**Table of ionisation energy, electron affinity and band gap for films that contain sulfur**

The following table contains calculated values: the ionisation energy, electron affinity and band gap of 9 films that contain sulfur, obtained with SCAN in VASP. Structural relaxation was carried out beforehand, with r2SCAN.

```json
[
  {"crystal": "TlS(101)", "crystal structure": "I4/mcm", "film": "7.7 Å", "ionisation energy (eV)": 5.3, "electron affinity (eV)": 3.76, "band gap (eV)": 1.5},
  {"crystal": "Cd3SeS2(010)", "crystal structure": "Imm2", "film": "12.6 Å", "ionisation energy (eV)": 6.1, "electron affinity (eV)": 4.44, "band gap (eV)": 1.6},
  {"crystal": "CdS(110)", "crystal structure": "zinc blende", "film": "10.3 Å", "ionisation energy (eV)": 6.2, "electron affinity (eV)": 4.31, "band gap (eV)": 1.9},
  {"crystal": "Cd2HgTeS2(11-20)", "crystal structure": "P3m1", "film": "4.3 Å", "ionisation energy (eV)": 5.8, "electron affinity (eV)": 3.88, "band gap (eV)": 2.0},
  {"crystal": "AgGaS2(110)", "crystal structure": "I-42d", "film": "8.2 Å", "ionisation energy (eV)": 6.2, "electron affinity (eV)": 4.13, "band gap (eV)": 2.1},
  {"crystal": "KYS2(11-20)", "crystal structure": "R-3m", "film": "6.1 Å", "ionisation energy (eV)": 4.5, "electron affinity (eV)": 2.29, "band gap (eV)": 2.2},
  {"crystal": "YbS(001)", "crystal structure": "rock salt", "film": "17.0 Å", "ionisation energy (eV)": 5.2, "electron affinity (eV)": 3.03, "band gap (eV)": 2.2},
  {"crystal": "InAgS2(010)", "crystal structure": "Pna2_1", "film": "4.1 Å", "ionisation energy (eV)": 6.2, "electron affinity (eV)": 3.88, "band gap (eV)": 2.3},
  {"crystal": "Zn2TeS(11-20)", "crystal structure": "R3m", "film": "4.0 Å", "ionisation energy (eV)": 6.0, "electron affinity (eV)": 2.92, "band gap (eV)": 3.0}
]
```

A tendency can be seen in the table: a higher ionisation energy mostly comes with a larger electron affinity. An exception is AgGaS2(110). Its ionisation energy of 6.2 eV exceeds the 6.1 eV of Cd3SeS2(010), but its electron affinity, 4.13 eV, is smaller than that of Cd3SeS2(010), 4.44 eV. A further exception is found when Zn2TeS(11-20) is compared with TlS(101): Zn2TeS(11-20) has the higher ionisation energy (6.0 eV against 5.3 eV), yet its electron affinity is smaller than that of TlS(101) (2.92 eV against 3.76 eV).